## Crystals of two elements: density and longitudinal speed of sound

The following table collects the density and longitudinal speed of sound for 7 crystals of two elements. Every entry comes from a calculation with HSE06 in the unnamed plane-wave code.

| crystal | structure | density (g/cm³) | longitudinal speed of sound (km/s) |
|---|---|---|---|
| MgS | zinc blende | 2.062 | 6.519 |
| Al2Co | antifluorite | 4.292 | 6.791 |
| CdS | zinc blende | 4.707 | 4.239 |
| PdSn2 | fluorite | 8.457 | 3.809 |
| RhSn2 | fluorite | 8.962 | 4.275 |
| ThBi | CsCl type | 12.138 | 3.143 |
| PtSb | NiAs type | 12.767 | 3.769 |

In most rows, the longitudinal speed of sound is lower when the density is higher. This is a tendency rather than a strict rule. Compare Al2Co and MgS. Al2Co has the higher density, 4.292 g/cm³ against 2.062 g/cm³. But its longitudinal speed of sound, 6.791 km/s, is higher than the 6.519 km/s of MgS. Reading down the longitudinal speed of sound column, Al2Co has the highest value at 6.791 km/s, and ThBi has the lowest at 3.143 km/s.